Calculated volume per atom, elastic constant C33 and elastic constant C13 for crystals of three elements

The table lists volume per atom, elastic constant C33 and elastic constant C13 for 8 crystals of three elements, calculated with PBEsol in VASP 6.6.1.

```
crystal	structure	volume per atom (Å³)	C33 (GPa)	C13 (GPa)
GaInP2	R3m	22.710	148.9	40
Ti3Cu2Mo	P4/mmm	14.484	174.2	125
YAlN2	P-4m2	13.864	170.6	131
ZrZn2Ga	P4/mmm	16.059	189.3	70
Nb3AlRu2	P4/mmm	15.922	249.1	145
SrCrO2	P4/mmm	13.248	133.3	72
CaMg2As2	P-3m1	22.947	88.0	27
Zn6TeS5	P3m1	20.574	135.3	42
```

Volume per atom ranges from 13.248 Å³ for SrCrO2 to 22.947 Å³ for CaMg2As2. Elastic constant C13 and volume per atom tend to move in opposite directions in this table. Nb3AlRu2 and SrCrO2 deviate from this tendency. Nb3AlRu2 has the higher elastic constant C13 of the two (145 GPa against 72 GPa), yet its volume per atom is larger than that of SrCrO2 (15.922 Å³ against 13.248 Å³).